## A table of net spin moment per atom, density and formation energy for crystals that contain chromium

The table lists the net spin moment per atom, density and formation energy of 10 crystals that contain chromium, calculated with PBE in GPAW. The mean atomic mass in the table is not a calculated result but follows directly from the formula.

```
crystal             net moment per atom (μB)  mean atomic mass (u)  density (g/cm³)  formation energy (eV/atom)
LiCrAsI (P3m1)                           0.8                    65              5.0                       −0.43
Ta3Cr3Ga2 (Pmm2)                         0.0                   105             11.5                        0.03
MgCr4Te8 (R-3m)                          0.8                    96              5.9                       −0.26
CrBrCl (P4/nmm)                          1.3                    56              4.0                       −0.44
Cr2TeO6 (P4_2/mnm)                       0.7                    36              5.7                       −1.55
CrCdF4 (I4/mcm)                          0.7                    40              5.0                       −2.19
TiCr2Ge6 (C222)                          0.2                    65              7.3                       −0.08
MnCrTe2 (R3m)                            2.2                    91              4.8                        0.07
ZnCrSeS (Cm)                             0.0                    57              4.4                       −0.47
CrAgSe2 (R3m)                            0.8                    79              6.2                       −0.36
```

The highest formation energy belongs to MnCrTe2, at 0.07 eV/atom, while CrCdF4 has the lowest, at −2.19 eV/atom. Crystals with a higher formation energy mostly have a higher mean atomic mass as well. Compared with CrAgSe2, TiCr2Ge6 has a higher formation energy (−0.08 eV/atom against −0.36 eV/atom) but a lower mean atomic mass (65 u against 79 u), which runs against the trend.